Listed below are the Young's modulus, elastic constant C12 and elastic constant C11 of 10 crystals of two elements. All values were obtained from r2SCAN calculations in the unnamed plane-wave code.

| crystal | Young's modulus (GPa) | C12 (GPa) | C11 (GPa) |
|---|---|---|---|
| NbMo (CsCl type) | 210.4 | 140.09 | 393.1 |
| CoGe2 (fluorite) | 109.0 | 113.73 | 187.1 |
| CdO (wurtzite) | 43.9 | 110.98 | 142.2 |
| InAu (NiAs type) | 32.5 | 84.76 | 88.2 |
| SnO2 (fluorite) | 186.0 | 62.67 | 558.2 |
| InAs (zinc blende) | 73.9 | 45.09 | 82.5 |
| InSb (zinc blende) | 57.6 | 33.50 | 63.6 |
| InBi (zinc blende) | 43.0 | 28.90 | 50.5 |
| LuS (rock salt) | 130.1 | 26.53 | 281.1 |
| PbSe (rock salt) | 74.4 | 13.29 | 128.1 |

In general, the Young's modulus is higher where the elastic constant C11 is higher. Although the elastic constant C11 of CdO (142.2 GPa) is higher than that of InAs (82.5 GPa), the Young's modulus of CdO (43.9 GPa) is lower than that of InAs (73.9 GPa).